**Crystals of three elements and their mean nearest-neighbour distance, density and minimum direct gap**

Calculations with rev-vdW-DF2 in CP2K 2026.2 provide the mean nearest-neighbour distance, density and minimum direct gap of 8 crystals of three elements, which are given in the table below. Of the quantities listed, only the mean atomic mass is obtained from the formula rather than from the calculations.

| crystal | structure | mean nearest-neighbour distance (Å) | density (g/cm³) | mean atomic mass (u) | minimum direct gap (eV) |
|---|---|---|---|---|---|
| TiNiSi | half-Heusler | 2.405 | 5.22 | 44.9 | 1.3 |
| HfSiO4 | F-43m | 1.679 | 3.25 | 45.1 | 4.4 |
| Al5InAs6 | P3m1 | 2.497 | 3.96 | 58.3 | 0.9 |
| YIn2N3 | Immm | 2.355 | 7.33 | 60.1 | 0.4 |
| HfSnO4 | Cmmm | 2.082 | 7.94 | 60.2 | 2.2 |
| PbTiO3 | cubic perovskite | 2.145 | 8.10 | 60.6 | 1.7 |
| ZrHf3Se8 | P2/m | 2.684 | 6.87 | 104.9 | 0.5 |
| Pb4Te3Se | R-3m | 3.231 | 7.82 | 161.3 | 0.8 |

The mean nearest-neighbour distance and the minimum direct gap tend to move in opposite directions: where the mean nearest-neighbour distance is larger, the minimum direct gap is usually smaller. Compare Al5InAs6 with YIn2N3. The mean nearest-neighbour distance is larger for Al5InAs6 (2.497 Å, against 2.355 Å), while the minimum direct gap of Al5InAs6 is larger (0.9 eV, against 0.4 eV). The minimum direct gap ranges from 0.4 eV for YIn2N3 to 4.4 eV for HfSiO4.